Crystals with the Heusler structure: formation energies

For 11 crystals with the Heusler structure, we worked out the formation energies. The method was RPA@r2SCAN, and the program was VASP 6.6.1. The table shows the values. Before these calculations, the structures had been relaxed with a different method, r2SCAN. The column with the mean atomic mass needs no calculation. The formula is enough to find it.

| crystal | formation energy (eV/atom) | mean atomic mass (u) |
|---|---|---|
| NaLi2P | -0.67 | 17.0 |
| LiCo2Si | -0.29 | 38.2 |
| NaLi2Sb | -0.71 | 39.7 |
| Ti2NiMo | -0.24 | 62.6 |
| Ru2SiGe | -0.38 | 75.7 |
| AlCuPd2 | -0.65 | 75.8 |
| Al2RhIr | -1.06 | 87.3 |
| Ca2AuAs | -1.00 | 88.0 |
| NiPd2Sn | -0.41 | 97.6 |
| CuPd2Sn | -0.49 | 98.8 |
| TiTaRu2 | -0.54 | 107.7 |

The highest formation energy belongs to Ti2NiMo, with -0.24 eV/atom. The lowest formation energy belongs to Al2RhIr, with -1.06 eV/atom. We see no clear link between the formation energy and the mean atomic mass here.